**Point defects in crystals that contain indium: outward shift of the neighbours, maximum shift of a host atom and defect formation energy**

For 13 point defects in crystals that contain indium, the outward shift of the neighbours, maximum shift of a host atom and defect formation energy were calculated with PBE using the unnamed code, and the results are given below.

<table>
<tr><th>crystal</th><th>crystal structure</th><th>defect</th><th>mean outward shift of neighbours (Å)</th><th>max. shift of a host atom (Å)</th><th>defect formation energy (eV)</th></tr>
<tr><td>GaInSb2</td><td>P-4m2</td><td>Ga vacancy, cell of 31 atoms</td><td>-0.3</td><td>0.326</td><td>2.173</td></tr>
<tr><td>InSb</td><td>wurtzite</td><td>In-on-Sb antisite, cell of 36 atoms</td><td>0.0</td><td>0.079</td><td>1.472</td></tr>
<tr><td>AlGaIn2N4</td><td>P3m1</td><td>Al-on-Ga antisite, cell of 32 atoms</td><td>-0.1</td><td>0.056</td><td>-1.683</td></tr>
<tr><td>Sc3InN4</td><td>C2/m</td><td>Sc vacancy (site 2 of 4), cell of 31 atoms</td><td>0.2</td><td>0.166</td><td>8.890</td></tr>
<tr><td>Ga2In3As2P3</td><td>Cm</td><td>As-on-In antisite (next to 1 As and 3 P), cell of 30 atoms</td><td>0.0</td><td>0.078</td><td>1.678</td></tr>
<tr><td>In4SbP3</td><td>P3m1</td><td>Sb-on-In antisite (site 3 of 4), cell of 32 atoms</td><td>0.1</td><td>0.123</td><td>1.630</td></tr>
<tr><td>Al2GaIn2P5</td><td>Pm</td><td>Al-on-P antisite (site 6 of 10), cell of 40 atoms</td><td>0.1</td><td>0.238</td><td>3.273</td></tr>
<tr><td>In3Cu5O4</td><td>P2</td><td>In vacancy (3-fold site), cell of 23 atoms</td><td>0.0</td><td>1.439</td><td>0.392</td></tr>
<tr><td>Ga2In2AsPN2</td><td>Pm</td><td>As-on-In antisite (site 4 of 4), cell of 24 atoms</td><td>0.0</td><td>0.305</td><td>2.035</td></tr>
<tr><td>InP</td><td>zinc blende</td><td>In vacancy, cell of 31 atoms</td><td>-0.1</td><td>0.139</td><td>3.793</td></tr>
<tr><td>Li2In2Ag</td><td>R3m</td><td>Li vacancy (8-fold site), cell of 34 atoms</td><td>-0.3</td><td>0.363</td><td>0.508</td></tr>
<tr><td>Ga2InAu2</td><td>P6_3/mmc</td><td>Au-on-In antisite, cell of 30 atoms</td><td>0.0</td><td>0.055</td><td>0.629</td></tr>
<tr><td>InBO3</td><td>R-3c</td><td>O vacancy, cell of 39 atoms</td><td>-0.1</td><td>0.444</td><td>5.291</td></tr>
</table>

The defect formation energy is highest for the Sc vacancy in Sc3InN4 (8.890 eV) and lowest for the Al-on-Ga antisite in AlGaIn2N4 (-1.683 eV). Here the maximum shift of a host atom shows no consistent relation to the defect formation energy.

The energies listed are for neutral defects. The pure elements serve as the source and sink of exchanged atoms.